### Table of band gap and mean nearest-neighbour distance for films that contain aluminium

For 12 films that contain aluminium, the band gap and mean nearest-neighbour distance were calculated with r2SCAN using the unnamed code. The results are given in the table.

```
crystal          crystal structure                    film  band gap (eV)  mean nearest-neighbour distance (Å)
Al4GaSb5(11-20)                R3m                   8.7 Å           1.00                               2.6528
Al2Ru(010)                    Fddd                   8.0 Å           0.00                               2.5279
Al4Sb3As(11-20)                R3m                   8.5 Å           1.14                               2.5726
Al5Ag(001)                    P2/m                  20.8 Å           0.00                               2.8095
AlGa3Pt2(001)                    –  8 Å, Al at the surface           0.00                               2.5501
AlN(10-10)                wurtzite                  16.3 Å           3.26                               1.8522
Al2NiCu(110)                P4/mmm                   4.1 Å           0.00                               2.4617
Al6As5P(010)                    Cm                  18.1 Å           1.35                               2.4129
Al5NiCu4(010)                   Cm                   6.1 Å           0.00                               2.4445
Al4Cu3Ir2(100)                   –  9 Å, Ir at the surface           0.00                               2.3712
SrAlGe(11-20)                P-6m2                  12.9 Å           0.00                               2.7816
AlB2(10-11)                 P6/mmm                  18.3 Å           0.00                               1.9124
```

With 2.8095 Å, the mean nearest-neighbour distance of Al5Ag(001) is the largest in the set. With 1.8522 Å, that of AlN(10-10) is the smallest. In this set of crystals, the mean nearest-neighbour distance does not follow the band gap in any clear way.